The minimum direct gap and effective electron mass of 8 crystals that contain arsenic were calculated with AM05 in VASP 6.6.1 and are tabulated below. The calculations use structures relaxed earlier with r2SCAN.

| crystal | structure | minimum direct gap (eV) | electron mass (mₑ) |
|---|---|---|---|
| AlGa2As2P | P3m1 | 1.06 | 0.071 |
| Ga5AsP3N | Imm2 | 0.51 | 0.080 |
| Al5AsP3N | Imm2 | 1.15 | 0.269 |
| AlInBAs3 | Cm | 0.51 | 0.321 |
| BeAl2SiAs4 | I-42m | 1.13 | 0.340 |
| B6AsN5 | Cm | 1.15 | 0.441 |
| SnAs2H5CI3 | Amm2 | 1.19 | 0.459 |
| Ag3AsO3 | R3c | 2.06 | 1.040 |

In most cases the minimum direct gap is larger where the effective electron mass is larger. Although the effective electron mass of AlInBAs3 is larger than that of AlGa2As2P (0.321 mₑ against 0.071 mₑ), its minimum direct gap is smaller (0.51 eV against 1.06 eV).